A table of defect formation energy and density of states near the Fermi level for point defects in crystals that contain phosphorus

We start with 9 point defects in crystals that contain phosphorus. Their defect formation energy and density of states near the Fermi level were calculated with PBEsol in VASP, and the table shows the results.

| crystal | crystal structure | defect | defect formation energy (eV) | DOS within 0.4 eV of the Fermi level (states/eV per atom) |
|---|---|---|---|---|
| Ni2P | P-62m | P-on-Ni antisite (11-fold site), cell of 27 atoms | 4.145 | 0.525 |
| TaWMoP3 | Amm2 | P vacancy (next to 2 Mo and 4 Ta), cell of 29 atoms | 3.567 | 0.452 |
| BaNi2P4 | I4/mmm | Ba vacancy, cell of 27 atoms | 3.919 | 0.431 |
| BaRu2P2 | I4/mmm | Ru vacancy, cell of 24 atoms | 2.272 | 0.426 |
| Nb2AsP | Imm2 | As vacancy, −0.75% biaxial strain in the (001) plane, cell of 35 atoms | 3.922 | 0.379 |
| Nb2PC | P6_3/mmc | P vacancy, cell of 31 atoms | 2.643 | 0.374 |
| Ca2Cu6P5 | I4/mmm | P vacancy (site 1 of 3), cell of 25 atoms | 1.673 | 0.239 |
| AlGa2Sb2P | P3m1 | Al-on-Sb antisite (next to 1 Al and 3 Ga), cell of 24 atoms | 1.607 | 0.211 |
| In2PN | R3m | In vacancy (next to 1 N), cell of 27 atoms | 1.682 | 0.136 |

The density of states near the Fermi level ranges from 0.136 states/eV per atom for the In vacancy in In2PN up to 0.525 states/eV per atom for the P-on-Ni antisite in Ni2P. If you sort the table by defect formation energy, you will find that a higher defect formation energy generally means a higher density of states near the Fermi level. Look at the As vacancy in Nb2AsP and the P vacancy in TaWMoP3 to see that the rule is not strict: the As vacancy in Nb2AsP has a higher defect formation energy (3.922 eV against 3.567 eV), but a lower density of states near the Fermi level (0.379 states/eV per atom against 0.452 states/eV per atom).